Computed Fermi velocity and density of states near the Fermi level for crystals that contain scandium

Using LDA as implemented in Quantum ESPRESSO, we computed the Fermi velocity and density of states near the Fermi level of 7 crystals that contain scandium. The table below summarizes these values. The crystal structures used here had been relaxed beforehand with a different method, PBEsol.

| crystal | structure | mean Fermi velocity (×10⁵ m/s) | DOS within 0.2 eV of the Fermi level (states/eV per atom) |
|---|---|---|---|
| ScB2 | P6/mmm | 6.0 | 0.31 |
| ScAg2 | I4/mmm | 5.2 | 0.40 |
| ScCu2 | I4/mmm | 5.0 | 0.39 |
| ScZn2 | I4/mmm | 4.4 | 0.75 |
| ScPt3 | Cu3Au type | 4.0 | 0.66 |
| ScZrMnCo | P4mm | 2.4 | 0.90 |
| ScMnCoMo | P4mm | 1.7 | 1.09 |

There is a broad tendency for the density of states near the Fermi level to be lower in crystals whose Fermi velocity is higher. Compare ScAg2 with ScCu2. The Fermi velocity is higher for ScAg2 (5.2 ×10⁵ m/s against 5.0 ×10⁵ m/s), but the density of states near the Fermi level of ScAg2 is higher (0.40 states/eV per atom against 0.39 states/eV per atom). Among these crystals, ScMnCoMo has the highest density of states near the Fermi level at 1.09 states/eV per atom, while ScB2 has the lowest at 0.31 states/eV per atom.